Calculated bulk modulus and elastic constant C11 of crystals of space group P-3m1

The bulk modulus and elastic constant C11 reported here for 16 crystals of space group P-3m1 are calculated values. I obtained them with PET-OMAD-S, as implemented in UPET, and list them in the table.

| crystal | bulk modulus (GPa) | C11 (GPa) |
|---|---|---|
| Sc3C2I | 96.70 | 219.6 |
| YAl2Si2 | 80.50 | 123.3 |
| Y2O3 | 147.41 | 257.4 |
| HfTi2N3 | 254.18 | 439.8 |
| CaCd2P2 | 61.45 | 123.1 |
| YNbBe2Ge2 | 126.80 | 276.4 |
| Mg3P2 | 61.92 | 113.4 |
| SrZn2P2 | 68.07 | 140.8 |
| CaMg2SbAs | 44.41 | 87.1 |
| Y2GaN3 | 171.98 | 281.6 |
| CsAu3Se2 | 10.49 | 26.6 |
| Y3Mg2Zn | 46.00 | 89.7 |
| ZnPtGe2 | 85.45 | 89.2 |
| Ta4W5 | 237.44 | 339.3 |
| ZrMoN2 | 281.80 | 456.3 |
| Sc2AlN3 | 221.28 | 435.6 |

In this set, the bulk modulus is highest for ZrMoN2 and lowest for CsAu3Se2, at 281.80 GPa and 10.49 GPa respectively. I observe a general tendency for the elastic constant C11 to be higher in crystals whose bulk modulus is higher, with some exceptions. The trend breaks down for ZnPtGe2 relative to CaCd2P2. Its bulk modulus is higher, at 85.45 GPa against 61.45 GPa, but its elastic constant C11 is lower, at 89.2 GPa against 123.1 GPa.